The following values of volumes per atom were obtained from PET-OMat-S calculations in UPET for 18 crystals of space group Cmcm. The mean atomic mass is not a result of the calculations, but follows directly from the formula.

```
crystal,volume per atom (Å³),mean atomic mass (u)
TiAl2,16.156,34
WMoO6,14.336,47
BiPO4,13.874,51
NbC,12.544,52
CaGe,25.141,56
BaFe2S3,21.019,58
SiGe2,22.547,58
Ni,11.334,59
MnNi2Ge2,14.083,64
Ba2SrO3,20.108,68
SrBiClO2,20.971,73
ZrHf2C3,12.705,81
WC,11.657,98
YRe2SiC,15.716,100
RhRu2,13.850,102
Rh3Te2,18.284,113
InSb,29.423,118
SrIn2Pt,25.167,128
```

Knowing the mean atomic mass of a crystal in this table gives no clear indication of its volume per atom. The mean volume per atom is 13.155 Å³ for the 4 crystals that contain carbon and 19.021 Å³ for the others. Of all crystals listed, InSb has the largest volume per atom (29.423 Å³), while Ni has the smallest (11.334 Å³).